This entry holds the band gaps of 10 crystals that contain copper, as calculated with r2SCAN0 in VASP. The structures used here come from earlier relaxations with PBEsol. The mean atomic mass is fixed by the formula and is not an output of the calculations.

| crystal | structure | band gap (eV) | mean atomic mass (u) |
|---|---|---|---|
| TaCu3As2I2 | Cmm2 | 1.922 | 96.9 |
| ScInCu2O4 | C2/m | 3.520 | 43.9 |
| KCuO2 | Cmcm | 3.970 | 33.7 |
| AlCuTeS | I2_12_12_1 | 2.628 | 62.5 |
| ScGaCu2O4 | P-3m1 | 3.548 | 38.2 |
| GaIn3Cu4O8 | P2/m | 2.756 | 49.8 |
| ScAlCu2O4 | C2/m | 4.384 | 32.9 |
| CuI | wurtzite | 3.804 | 95.2 |
| TaCu3Te3Se | R3m | 2.508 | 104.2 |
| Cs6CuAuO2 | P-6m2 | 3.330 | 109.0 |

Of all entries, ScAlCu2O4 shows the largest band gap (4.384 eV) and TaCu3As2I2 the smallest (1.922 eV). Crystals with a larger band gap tend to have a lower mean atomic mass, though not in every case. Compare CuI and ScInCu2O4: band gap 3.804 eV and 3.520 eV, mean atomic mass 95.2 u and 43.9 u. Here the crystal with the larger band gap has the higher mean atomic mass, against the trend. The mean band gap is 3.585 eV for the 6 crystals that contain oxygen and 2.716 eV for the rest.